For 7 crystals of space group Fm-3m that contain copper, the volume per atom and density of states near the Fermi level were calculated with AM05, using VASP. The results are given in the following table.

| crystal | volume per atom (Å³) | DOS within 0.2 eV of the Fermi level (states/eV per atom) |
|---|---|---|
| CuPt7 | 14.497 | 1.16 |
| Cu7Au | 12.157 | 0.30 |
| AlCu3 | 12.008 | 0.26 |
| Cu7Pd | 11.808 | 0.29 |
| AlCu7 | 11.700 | 0.26 |
| Cu7Rh | 11.690 | 0.46 |
| NiCu7 | 11.178 | 0.33 |

The largest volume per atom in the table was found for CuPt7 (14.497 Å³), the smallest for NiCu7 (11.178 Å³). Ordering the crystals by volume per atom did not bring their density of states near the Fermi level into any evident pattern.